# Calculated lattice parameter c, volume per atom and lattice parameter b of crystals of space group Pmc2_1 that contain germanium

We calculated lattice parameter c, volume per atom and lattice parameter b for 8 crystals of space group Pmc2_1 that contain germanium with LDA. SIESTA 5.4.2 was used for all runs. The results are listed below.

| crystal | c (Å) | volume per atom (Å³) | b (Å) |
|---|---|---|---|
| TaVGe4 | 6.33 | 15.57 | 8.639 |
| VMoGe4 | 6.28 | 15.01 | 8.495 |
| VWGe4 | 6.29 | 15.02 | 8.485 |
| PdPtGe2 | 5.73 | 15.86 | 6.113 |
| PdPtSiGe | 5.61 | 15.21 | 6.060 |
| NiPtGe2 | 5.51 | 14.44 | 5.942 |
| NiPtSiGe | 5.38 | 13.83 | 5.875 |
| CoNiSiGe | 5.20 | 12.01 | 5.769 |

A larger lattice parameter b tends to go with a larger lattice parameter c. This is a tendency, not a strict rule. Compare VMoGe4 with VWGe4. The lattice parameter b is 8.495 Å for VMoGe4 and 8.485 Å for VWGe4. The lattice parameter c is 6.28 Å for VMoGe4 and 6.29 Å for VWGe4, so VMoGe4 has the smaller lattice parameter c despite its larger lattice parameter b. TaVGe4 has the largest lattice parameter c in the table, at 6.33 Å. CoNiSiGe has the smallest, at 5.20 Å.